## Calculated Poisson's ratio and volume per atom of crystals of space group Pm-3m that contain sulfur

The table below lists the Poisson's ratio and volume per atom of 6 crystals of space group Pm-3m that contain sulfur, as calculated with LDA in CP2K.

| crystal | Poisson's ratio | volume per atom (Å³) |
|---|---|---|
| Cd3PbS4 | 0.30 | 20.71 |
| SnPb3S4 | 0.27 | 24.10 |
| CdSn3S4 | 0.29 | 22.14 |
| Sn3PbS4 | 0.27 | 23.39 |
| In4SeS3 | 0.38 | 22.03 |
| ZnSn3S4 | 0.30 | 21.25 |

Crystals with a higher Poisson's ratio tended to have a smaller volume per atom. Compared with Cd3PbS4, In4SeS3 had a higher Poisson's ratio, 0.38 against 0.30, and yet a larger volume per atom, 22.03 Å³ against 20.71 Å³, contrary to the tendency. Averaged over the 3 crystals that contain lead, the Poisson's ratio was 0.28, and over the remaining ones 0.32.